A table of maximum zone-centre phonon frequency without LO shift, minimum optical phonon frequency and volume per atom for crystals of four elements

The 18 crystals of four elements in the table were treated with CHGNet 0.3.0 in the chgnet package, and their maximum zone-centre phonon frequency without LO shift, minimum optical phonon frequency and volume per atom are given as calculated.

\begin{tabular}{lrrr}
\hline
crystal & max. phonon at Γ, no LO shift (cm⁻¹) & min. optical phonon at Γ (cm⁻¹) & volume per atom (Å³) \\
\hline
Na2FeCoF6 (C2/m) & 397 & 51.0 & 12.226 \\
La2NiHgO6 (R-3) & 491 & 78.7 & 13.222 \\
Sc2NiSnO6 (P-6m2) & 658 & 66.4 & 12.366 \\
K4HfCO6 (Imm2) & 1353 & 48.8 & 18.280 \\
NbVIn2O8 (P2) & 694 & 93.2 & 12.094 \\
InFe2BiO6 (R3) & 544 & 100.2 & 12.305 \\
Mn2BiAsO6 (R3) & 614 & -298.7 & 13.403 \\
La2AlBiO6 (P4/mmm) & 839 & -315.6 & 14.542 \\
SrMnInO4 (I4mm) & 590 & -174.1 & 13.044 \\
BaHfSO2 (P4/mmm) & 341 & -95.5 & 18.380 \\
Zr2HfSiO8 (Pmm2) & 705 & -233.3 & 11.116 \\
LaSc2SbO6 (R32) & 653 & -238.6 & 13.239 \\
HfTiV2O8 (C222) & 734 & -406.8 & 12.251 \\
HfTi2VO8 (Cmmm) & 792 & -262.8 & 11.093 \\
NaHf2FeO6 (Amm2) & 831 & 81.0 & 14.004 \\
CaZrSeO2 (Amm2) & 511 & -198.9 & 18.646 \\
Na2Ni3SbO8 (R-3m) & 584 & -205.4 & 11.789 \\
Li2NbBiO6 (R-3) & 741 & -121.3 & 11.825 \\
\hline
\end{tabular}

The maximum zone-centre phonon frequency without LO shift and the volume per atom show no clear relation in this table. The smallest volume per atom, 11.093 Å³, belongs to HfTi2VO8, and the largest, 18.646 Å³, to CaZrSeO2. The phonon frequencies listed here follow the usual convention: imaginary frequencies appear as negative values, and their presence means the structure is not stable as given.